For 11 crystals of two elements, the minimum direct gap, density and volume per atom given below were computed with VASP at the r2SCAN-L level. The mean atomic mass is not a computed quantity but follows directly from the chemical formula.

```json
[
  {"crystal": "Li2O (antifluorite)", "minimum direct gap (eV)": 5.99, "mean atomic mass (u)": 9.96, "density (g/cm³)": 2.1, "volume per atom (Å³)": 7.90},
  {"crystal": "MgS (P6_3mc)", "minimum direct gap (eV)": 3.96, "mean atomic mass (u)": 28.18, "density (g/cm³)": 2.1, "volume per atom (Å³)": 22.26},
  {"crystal": "SiS2 (P3_221)", "minimum direct gap (eV)": 2.82, "mean atomic mass (u)": 30.74, "density (g/cm³)": 2.4, "volume per atom (Å³)": 21.34},
  {"crystal": "SiO2 (P4_12_12)", "minimum direct gap (eV)": 5.99, "mean atomic mass (u)": 20.03, "density (g/cm³)": 2.4, "volume per atom (Å³)": 13.87},
  {"crystal": "BeO (P4_2/mnm)", "minimum direct gap (eV)": 7.65, "mean atomic mass (u)": 12.51, "density (g/cm³)": 2.9, "volume per atom (Å³)": 7.16},
  {"crystal": "CaO (rock salt)", "minimum direct gap (eV)": 4.24, "mean atomic mass (u)": 28.04, "density (g/cm³)": 3.4, "volume per atom (Å³)": 13.76},
  {"crystal": "Cu3As (ReO3 type)", "minimum direct gap (eV)": 0.91, "mean atomic mass (u)": 66.39, "density (g/cm³)": 4.6, "volume per atom (Å³)": 23.73},
  {"crystal": "Cu3N (ReO3 type)", "minimum direct gap (eV)": 0.85, "mean atomic mass (u)": 51.16, "density (g/cm³)": 6.1, "volume per atom (Å³)": 13.91},
  {"crystal": "SnO2 (rutile)", "minimum direct gap (eV)": 1.24, "mean atomic mass (u)": 50.24, "density (g/cm³)": 6.8, "volume per atom (Å³)": 12.26},
  {"crystal": "WO3 (P4/ncc)", "minimum direct gap (eV)": 1.26, "mean atomic mass (u)": 57.96, "density (g/cm³)": 7.1, "volume per atom (Å³)": 13.63},
  {"crystal": "PbS (rock salt)", "minimum direct gap (eV)": 0.71, "mean atomic mass (u)": 119.63, "density (g/cm³)": 7.4, "volume per atom (Å³)": 26.74}
]
```

A higher mean atomic mass is, for the most part, accompanied by a larger volume per atom. A counterexample is given by WO3 and MgS. With a mean atomic mass of 57.96 u, WO3 exceeds MgS (28.18 u) in this respect, but its volume per atom, 13.63 Å³, is smaller than the 22.26 Å³ found for MgS. With mean atomic mass values of 28.18 u and 28.04 u, MgS and CaO are nearly matched, yet their volume per atom is 22.26 Å³ and 13.76 Å³, respectively.